Elastic constant C44 and mean nearest-neighbour distance for a set of crystals that contain antimony

For each of 12 crystals that contain antimony the table gives elastic constant C44 and mean nearest-neighbour distance from PET-OMAD-S calculations run in UPET 0.3.1.

| crystal | structure | C44 (GPa) | mean nearest-neighbour distance (Å) |
|---|---|---|---|
| NaSb2 | cubic Laves | 17 | 3.321 |
| VBi2SbO8 | I-4 | 29 | 1.913 |
| GaIn6Sb7 | R3m | 19 | 2.783 |
| In5BiSb4 | I-4m2 | 27 | 2.831 |
| K3Sb | Fm-3m | 15 | 3.629 |
| In7SbAs6 | I-4m2 | 32 | 2.655 |
| CoSb3 | Im-3 | 48 | 2.504 |
| MoSb | WC type | 142 | 2.709 |
| Tl3SbSe3 | R3m | 9 | 2.817 |
| BaTiAg2Sb4 | P4mm | 18 | 2.933 |
| BSi2Sb | I-42d | 75 | 2.173 |
| Al3InSb4 | R3m | 22 | 2.680 |

Sorting by elastic constant C44 roughly reverses the order by mean nearest-neighbour distance, with smaller mean nearest-neighbour distances mostly among crystals of higher elastic constant C44. An exception: MoSb has a higher elastic constant C44 than VBi2SbO8 (142 GPa against 29 GPa), yet its mean nearest-neighbour distance is larger (2.709 Å against 1.913 Å).